**Surface energy, mean nearest-neighbour distance and work function of films with (110) faces**

We start with a table of 19 films with (110) faces. Its columns show the surface energy, mean nearest-neighbour distance and work function, each calculated with VASP at the PBEsol level.

| crystal | crystal structure | film | surface energy (J/m²) | mean nearest-neighbour distance (Å) | work function (eV) |
|---|---|---|---|---|---|
| Ni2Pt(110) | I4/mmm | 7.5 Å | 2.410 | 2.427 | 5.3 |
| CoNiSi2(110) | P4/mmm | 7.8 Å | 1.032 | 2.332 | 4.9 |
| AlNi(110) | CsCl type | 6.1 Å | 1.821 | 2.434 | 4.8 |
| Zn2AgAu(110) | Heusler | 6.6 Å | 0.986 | 2.689 | 4.7 |
| Al3CuRu(110) | I4mm | 4.4 Å | 1.516 | 2.558 | 4.6 |
| TiW6(110) | C2/m | 8.6 Å | 3.772 | 2.608 | 4.6 |
| NiCuSi(110) | half-Heusler | 3.8 Å | 1.575 | 2.285 | 4.6 |
| ZnNi(110) | P4/mmm | 3.8 Å | 1.833 | 2.419 | 4.5 |
| Ta2CoMo(110) | Heusler | 4.4 Å | 2.666 | 2.495 | 4.5 |
| WSi2(110) | I4/mmm | 6.8 Å | 2.532 | 2.530 | 4.4 |
| SnP(110) | I4mm | 8.1 Å | 0.609 | 2.620 | 4.4 |
| TiCo(110) | CsCl type | 8.3 Å | 1.982 | 2.448 | 4.2 |
| LiRh2As(110) | Heusler | 8.3 Å | 1.238 | 2.484 | 4.1 |
| TaTe4(110) | P4/mcc | 18.4 Å | 0.297 | 2.846 | 4.1 |
| TaP(110) | I4_1md | 5.9 Å | 2.606 | 2.454 | 3.9 |
| TiMoN(110) | I4_1md | 5.9 Å | 2.950 | 1.964 | 3.6 |
| EuZn3(110) | Fm-3m | 7.0 Å | 0.919 | 2.763 | 3.4 |
| CsRb3(110) | Fm-3m | 4.0 Å | 0.088 | 4.866 | 2.2 |
| CaLi4N2(110) | I4_1/amd | 4.0 Å | 1.595 | 1.925 | 2.1 |

Knowing the work function of a crystal in this table tells us little about its mean nearest-neighbour distance. The largest work function in this table is that of Ni2Pt(110), 5.3 eV, while the smallest is that of CaLi4N2(110), 2.1 eV. The mean work function is 4.8 eV for the 5 crystals that contain nickel, and 3.9 eV for those that do not.